We calculated the electron affinity and minimum direct gap of 10 films with (001) faces that contain oxygen with PBE, using GPAW with local orbitals. The table shows the results.

| crystal | crystal structure | film | electron affinity (eV) | minimum direct gap (eV) |
|---|---|---|---|---|
| TaAlO4(001) | C2/m | 12.4 Å | 3.28 | 3.722 |
| ZrSiO4(001) | I4_1/a | 10.6 Å | 3.61 | 3.878 |
| GeO2(001) | P4_12_12 | 5.5 Å | 5.54 | 2.317 |
| TiGe2O6(001) | C2 | 17.6 Å | 4.25 | 3.837 |
| SiGeN2O(001) | P2_1 | 9.7 Å | 3.73 | 2.795 |
| TiO2(001) | I4_1/amd | 4.9 Å | 4.44 | 2.034 |
| Si3GeO8(001) | Immm | 9.2 Å | 5.39 | 2.025 |
| WPbO4(001) | I4_1/a | 12.2 Å | 4.15 | 3.141 |
| ZnSnO3(001) | C2/m | 7.7 Å | 5.97 | 1.617 |
| ZrSnO4(001) | I4_1/amd | 3.4 Å | 5.46 | 0.904 |

Crystals with a larger minimum direct gap mostly have a smaller electron affinity. An exception is GeO2(001), whose minimum direct gap of 2.317 eV is larger than that of Si3GeO8(001) (2.025 eV), while its electron affinity, 5.54 eV, is larger than that of Si3GeO8(001), 5.39 eV. The electron affinity ranges from 3.28 eV for TaAlO4(001) to 5.97 eV for ZnSnO3(001).